Computed net spin moment per atom, degree of spin polarisation near the Fermi level, volume per atom and density of states near the Fermi level of crystals of space group P4/mmm

Covered here: 14 crystals of space group P4/mmm, each with its net spin moment per atom, degree of spin polarisation near the Fermi level, volume per atom and density of states near the Fermi level as calculated by PBEsol in VASP.

```
crystal    net moment per atom (μB)  degree of spin polarisation (%)  volume per atom (Å³)  DOS within 0.2 eV of the Fermi level (states/eV per atom)
LaSm                          3.205                             71.2                33.142                                                       4.55
MnPd6Pt                       0.551                             12.5                14.479                                                       1.50
AlNi6Au                       0.218                             43.7                11.473                                                       1.18
Mn6Zn2SeC                     1.199                             40.0                13.551                                                       0.85
Mn5Co4Ni                      2.064                             64.0                11.254                                                       0.84
Fe2Ni5Pt                      1.171                             60.1                11.284                                                       0.81
Cd6PtRuC2                     0.097                             37.1                17.051                                                       0.67
ScInCo6N2                     0.526                             19.2                10.860                                                       0.65
La2VPtO6                      0.186                             72.1                12.361                                                       0.47
Sr2VCoO6                      0.191                             57.9                10.941                                                       0.41
La2ScFeO6                     0.230                             77.8                11.998                                                       0.40
Sr2CrCuO4                     0.463                             66.1                13.222                                                       0.36
TiAl2BiO6                     0.100                             99.8                 9.935                                                       0.28
La2HfNiO6                     0.056                             11.9                12.550                                                       0.17
```

Among all entries, LaSm shows the highest density of states near the Fermi level (4.55 states/eV per atom) and La2HfNiO6 the lowest (0.17 states/eV per atom). Across the table, density of states near the Fermi level mostly increases along with net spin moment per atom, so a larger net spin moment per atom tends to mean a higher density of states near the Fermi level.

For Sr2CrCuO4 (net spin moment per atom 0.463 μB, density of states near the Fermi level 0.36 states/eV per atom) and Cd6PtRuC2 (net spin moment per atom 0.097 μB, density of states near the Fermi level 0.67 states/eV per atom), the tendency fails: the larger net spin moment per atom belongs to Sr2CrCuO4, yet its density of states near the Fermi level is lower. Also against the trend: Mn5Co4Ni has a larger net spin moment per atom than MnPd6Pt (2.064 μB vs. 0.551 μB) but a lower density of states near the Fermi level (0.84 states/eV per atom vs. 1.50 states/eV per atom). Crystals that contain oxygen, 6 in all, reach a mean density of states near the Fermi level of 0.35 states/eV per atom. The remaining ones come to 1.38 states/eV per atom. These calculations leave open whether each crystal can be made. Some are known only on paper.